### Calculated density of states near the Fermi level and work function for films with (111) faces that contain platinum

Calculated with PBE in GPAW, the density of states near the Fermi level and work function of 15 films with (111) faces that contain platinum are collected in the table below.

```json
[
  {"crystal": "Ni2PtSi3(111)", "crystal structure": "–", "film": "13 Å, Pt at the surface", "DOS within 0.2 eV of the Fermi level (states/eV per atom)": 0.37, "work function (eV)": 5.04},
  {"crystal": "PtSn2(111)", "crystal structure": "fluorite", "film": "15.1 Å", "DOS within 0.2 eV of the Fermi level (states/eV per atom)": 0.48, "work function (eV)": 4.05},
  {"crystal": "Al2Pt3(111)", "crystal structure": "–", "film": "12 Å, Al at the surface", "DOS within 0.2 eV of the Fermi level (states/eV per atom)": 0.62, "work function (eV)": 4.62},
  {"crystal": "ScZnPt6(111)", "crystal structure": "–", "film": "9 Å, Zn at the surface", "DOS within 0.2 eV of the Fermi level (states/eV per atom)": 0.87, "work function (eV)": 4.96},
  {"crystal": "ScAlPt6(111)", "crystal structure": "–", "film": "9 Å, Al at the surface", "DOS within 0.2 eV of the Fermi level (states/eV per atom)": 0.91, "work function (eV)": 5.02},
  {"crystal": "ScPt3(111)", "crystal structure": "Cu3Au type", "film": "6.9 Å", "DOS within 0.2 eV of the Fermi level (states/eV per atom)": 0.97, "work function (eV)": 4.85},
  {"crystal": "Fe3Ni3Pt2(111)", "crystal structure": "–", "film": "9 Å, Ni at the surface", "DOS within 0.2 eV of the Fermi level (states/eV per atom)": 0.99, "work function (eV)": 4.95},
  {"crystal": "Co5Pt2(111)", "crystal structure": "–", "film": "14 Å, Pt at the surface", "DOS within 0.2 eV of the Fermi level (states/eV per atom)": 1.03, "work function (eV)": 5.24},
  {"crystal": "Cu2Pt3(111)", "crystal structure": "–", "film": "12 Å, Cu at the surface", "DOS within 0.2 eV of the Fermi level (states/eV per atom)": 1.13, "work function (eV)": 4.64},
  {"crystal": "Fe3Pt(111)", "crystal structure": "–", "film": "9 Å, Fe at the surface", "DOS within 0.2 eV of the Fermi level (states/eV per atom)": 1.21, "work function (eV)": 4.83},
  {"crystal": "AgPt2(111)", "crystal structure": "–", "film": "7 Å, Pt at the surface", "DOS within 0.2 eV of the Fermi level (states/eV per atom)": 1.23, "work function (eV)": 5.90},
  {"crystal": "VPt3(111)", "crystal structure": "Cu3Au type", "film": "6.8 Å", "DOS within 0.2 eV of the Fermi level (states/eV per atom)": 1.31, "work function (eV)": 5.21},
  {"crystal": "PtRu(111)", "crystal structure": "–", "film": "9 Å, Ru at the surface", "DOS within 0.2 eV of the Fermi level (states/eV per atom)": 1.65, "work function (eV)": 5.29},
  {"crystal": "PtIr(111)", "crystal structure": "–", "film": "9 Å, Ir at the surface", "DOS within 0.2 eV of the Fermi level (states/eV per atom)": 1.97, "work function (eV)": 5.65},
  {"crystal": "Pt(111)", "crystal structure": "–", "film": "12 Å, Pt at the surface", "DOS within 0.2 eV of the Fermi level (states/eV per atom)": 2.09, "work function (eV)": 5.67}
]
```

The table shows a tendency for a higher density of states near the Fermi level to go along with a larger work function. Compared with Ni2PtSi3(111), Cu2Pt3(111) has the higher density of states near the Fermi level (1.13 states/eV per atom against 0.37 states/eV per atom), yet its work function, at 4.64 eV against 5.04 eV, is smaller. The comparison of Fe3Pt(111) with ScAlPt6(111) gives one more exception. Here Fe3Pt(111) shows the higher density of states near the Fermi level, 1.21 states/eV per atom against 0.91 states/eV per atom, whereas its work function of 4.83 eV is smaller than the value of 5.02 eV for ScAlPt6(111).